I ran r2SCAN calculations in Quantum ESPRESSO for 13 crystals that contain oxygen, and the table below gives the band gaps that came out of them. Before these calculations, the structures were relaxed with LDA. I included the mean atomic mass, though it comes from the formula alone and not from the calculations.

| crystal | structure | band gap (eV) | mean atomic mass (u) |
|---|---|---|---|
| LiBO2 | P3m1 | 4.68 | 12 |
| Sc2CO | P-6m2 | 0.00 | 29 |
| MgZnO2 | P4/mmm | 2.54 | 30 |
| MgZnO2 | Cmmm | 2.64 | 30 |
| Zn2CuO3 | P3m1 | 0.00 | 40 |
| LaYCo2O6 | R32 | 0.44 | 44 |
| BaTiO3 | cubic perovskite | 2.37 | 47 |
| ScTaO4 | P2/c | 4.50 | 48 |
| HfTiO4 | Pc | 3.48 | 48 |
| NaTaO3 | R3c | 3.08 | 50 |
| BaZrO3 | cubic perovskite | 3.85 | 55 |
| SrLa2HfO6 | P2_1/c | 5.26 | 64 |
| Ir3MoO8 | C2/m | 0.00 | 67 |

In this set of crystals, knowing the mean atomic mass tells you little about the band gap.